Each row gives the mean nearest-neighbour distance, density and formation energy of one of 12 crystals that contain carbon, as calculated with PBEsol in GPAW.

```
crystal             mean nearest-neighbour distance (Å)  density (g/cm³)  formation energy (eV/atom)
SiC2 (P-3m1)                                      1.631            3.170                      0.3891
Si2Ge5C5 (Pm)                                     1.885            5.042                      0.4776
WSi3C4 (P-43m)                                    1.929            5.849                      0.2670
Ge3C2 (Imm2)                                      2.037            5.879                      0.4851
Si2GeC (I-42d)                                    2.047            3.919                      0.1206
Ta3Al3C5 (Cm)                                     2.086            9.207                     -0.1278
Ti3Ta3C4 (P3m1)                                   2.121            9.721                     -0.5785
Ta3C2 (P6_3/mmc)                                  2.162           14.393                     -0.3846
ZrSi3Ge3C (Pmm2)                                  2.181            4.325                      0.0923
Ta4WC5 (Immm)                                     2.205           14.865                     -0.5002
HfTaNbC3 (Imm2)                                   2.235           11.898                     -0.7909
Hf3Fe6Sn2C (P-3m1)                                2.423           11.551                      0.1077
```

Where the formation energy is higher, the mean nearest-neighbour distance is mostly smaller. Compare Hf3Fe6Sn2C with Ti3Ta3C4: formation energy 0.1077 eV/atom against -0.5785 eV/atom, mean nearest-neighbour distance 2.423 Å against 2.121 Å. The formation energy of Hf3Fe6Sn2C is higher, yet its mean nearest-neighbour distance is larger. Of all entries, Ge3C2 has the highest formation energy, at 0.4851 eV/atom, and HfTaNbC3 the lowest, at -0.7909 eV/atom. Mean formation energy: -0.4764 eV/atom for the 5 crystals that contain tantalum, 0.2771 eV/atom for the rest. Calculations of this kind do not show whether all of these crystals can be made. Some exist only on paper.